**Computed density, formation energy and mean nearest-neighbour distance of selected crystals of four elements**

This table lists the density, formation energy and mean nearest-neighbour distance of 10 crystals of four elements, calculated with PBEsol in VASP 6.6.1.

```
crystal	structure	density (g/cm³)	formation energy (eV/atom)	mean nearest-neighbour distance (Å)
CsVMo2O8	P-3m1	3.8	-2.196	1.904
ZnBe2CdO4	Pm	5.5	-1.892	1.748
Mg3ZnS3O	Amm2	3.2	-1.506	2.147
Ti2MoCN2	P-3m1	6.6	-1.220	2.110
PdIr3Si3Ge	Pm	12.0	-0.650	2.416
ZnCd6HgSe8	P1	5.9	-0.521	2.577
SrHfRu6Si4	P6/mmm	8.7	-0.442	2.513
ZnCoRuSi	F-43m	9.0	-0.387	2.481
Al8NiCuMo2	P4/mmm	4.3	-0.228	2.540
Fe2Ni5Pd4Pt	Pm	11.4	-0.032	2.520
```

The mean nearest-neighbour distance ranges from 1.748 Å for ZnBe2CdO4 to 2.577 Å for ZnCd6HgSe8. A higher formation energy goes, for most of the crystals, with a larger mean nearest-neighbour distance. ZnCoRuSi and ZnCd6HgSe8 run against the tendency: with a formation energy of −0.387 eV/atom against −0.521 eV/atom, ZnCoRuSi has the higher formation energy, whereas its mean nearest-neighbour distance, 2.481 Å against 2.577 Å, is smaller.